### Data on elastic constant C11, effective hole mass and transverse speed of sound for crystals that contain lead

Calculations with r2SCAN in VASP supplied the elastic constant C11, effective hole mass and transverse speed of sound shown here for 12 crystals that contain lead.

| crystal | structure | C11 (GPa) | hole mass (mₑ) | transverse speed of sound (km/s) |
|---|---|---|---|---|
| CsPbBr3 | cubic perovskite | 50.3 | 0.2 | 1.4 |
| KPbCl3 | cubic perovskite | 59.0 | 0.2 | 1.7 |
| MgSnPbTe3 | P3m1 | 74.5 | 0.2 | 1.9 |
| MgSnPbSe3 | P3m1 | 89.5 | 0.2 | 2.2 |
| MgPbP2 | I-42d | 74.8 | 0.2 | 2.3 |
| MgSnPbS3 | P3m1 | 99.9 | 0.2 | 2.5 |
| LaAlPbO4 | I4mm | 254.9 | 0.6 | 2.6 |
| PbSb2O6 | P-31m | 241.7 | 0.7 | 2.7 |
| NbPbAsO6 | P312 | 246.7 | 0.6 | 2.7 |
| PbAs2O6 | P-31m | 291.9 | 0.6 | 3.1 |
| NbAlPb2O6 | Fm-3m | 294.7 | 0.5 | 3.4 |
| ZrTiPb2O6 | P4/mmm | 309.1 | 0.5 | 3.4 |

Along the series MgSnPbS3 2.5 km/s, MgSnPbSe3 2.2 km/s, MgSnPbTe3 1.9 km/s, only one element changes, moving down its group, and the transverse speed of sound falls at each step. Crystals with a higher transverse speed of sound mostly have a higher elastic constant C11 as well, though not without exceptions.

For PbSb2O6 (transverse speed of sound 2.7 km/s, elastic constant C11 241.7 GPa) and LaAlPbO4 (transverse speed of sound 2.6 km/s, elastic constant C11 254.9 GPa), the tendency fails: the higher transverse speed of sound belongs to PbSb2O6, yet its elastic constant C11 is lower. Splitting the table, the 6 crystals that contain oxygen average 3.0 km/s in transverse speed of sound, while the others average 2.0 km/s.